Crystals that contain boron: mean nearest-neighbour distance and formation energy

We calculated mean nearest-neighbour distance and formation energy for 14 crystals that contain boron with PET-OMat-S, using UPET, and put the results in the table below.

```json
[
  {"crystal": "AlGaB2N4 (P3m1)", "mean nearest-neighbour distance (Å)": 1.6833, "formation energy (eV/atom)": -0.7290},
  {"crystal": "WB4 (Immm)", "mean nearest-neighbour distance (Å)": 1.8796, "formation energy (eV/atom)": -0.0805},
  {"crystal": "FeNiB2 (Amm2)", "mean nearest-neighbour distance (Å)": 1.9607, "formation energy (eV/atom)": -0.3005},
  {"crystal": "AlAuRu3B7 (Pm)", "mean nearest-neighbour distance (Å)": 1.9744, "formation energy (eV/atom)": -0.0120},
  {"crystal": "Zr2TaMoB8 (Pmmm)", "mean nearest-neighbour distance (Å)": 2.0274, "formation energy (eV/atom)": -0.7409},
  {"crystal": "GaB3As4 (R3m)", "mean nearest-neighbour distance (Å)": 2.1273, "formation energy (eV/atom)": 0.0680},
  {"crystal": "Fe2CoNiB2 (Fmm2)", "mean nearest-neighbour distance (Å)": 2.1304, "formation energy (eV/atom)": -0.2605},
  {"crystal": "MnFe7B4 (Cmm2)", "mean nearest-neighbour distance (Å)": 2.1467, "formation energy (eV/atom)": -0.3081},
  {"crystal": "YScBN3 (P3m1)", "mean nearest-neighbour distance (Å)": 2.1474, "formation energy (eV/atom)": -0.5974},
  {"crystal": "VGe2B (P3m1)", "mean nearest-neighbour distance (Å)": 2.2176, "formation energy (eV/atom)": 0.3686},
  {"crystal": "AlInBAs3 (Imm2)", "mean nearest-neighbour distance (Å)": 2.3622, "formation energy (eV/atom)": -0.0148},
  {"crystal": "Ti3Ga2Pd3B (Amm2)", "mean nearest-neighbour distance (Å)": 2.4606, "formation energy (eV/atom)": -0.4721},
  {"crystal": "CaZrPd6B (P4mm)", "mean nearest-neighbour distance (Å)": 2.4968, "formation energy (eV/atom)": -0.6641},
  {"crystal": "AlGa2BSb4 (R3m)", "mean nearest-neighbour distance (Å)": 2.5384, "formation energy (eV/atom)": 0.1087}
]
```

As far as this table goes, mean nearest-neighbour distance and formation energy look unrelated. The range of formation energy runs from -0.7409 eV/atom for Zr2TaMoB8 up to 0.3686 eV/atom for VGe2B. GaB3As4 and YScBN3 show that matching mean nearest-neighbour distance doesn't mean matching formation energy: 2.1273 Å and 2.1474 Å for mean nearest-neighbour distance, but 0.0680 eV/atom and -0.5974 eV/atom for formation energy.